### Calculated band gap, ionisation energy and electron affinity of films with (110) faces

This table gathers calculated values of band gap, ionisation energy and electron affinity for 8 films with (110) faces. The calculations used RPBE and were run in SIESTA. Structural relaxation was done separately, with PBEsol.

```
crystal      crystal structure    film  band gap (eV)  ionisation energy (eV)  electron affinity (eV)
ScN(110)             rock salt   6.3 Å            0.9                     2.9                   1.965
CuBr(110)          zinc blende  11.9 Å            1.5                     5.3                   3.739
AlN(110)           zinc blende   7.7 Å            2.5                     5.3                   2.861
BN(110)            zinc blende  19.1 Å            2.6                     6.6                   4.007
TiO2(110)                 C2/m   7.1 Å            2.8                     7.1                   4.255
ZrHfO4(110)             I4_1/a   3.6 Å            3.7                     5.9                   2.119
ScPO4(110)            I4_1/amd   9.3 Å            4.2                     7.6                   3.419
BaZnF4(110)             Cmc2_1   4.0 Å            5.7                     6.6                   0.936
```

Crystals with a larger band gap tend to have a higher ionisation energy as well. An exception appears for ZrHfO4(110) and BN(110), where ZrHfO4(110) has the larger band gap (3.7 eV against 2.6 eV) but a lower ionisation energy (5.9 eV against 6.6 eV).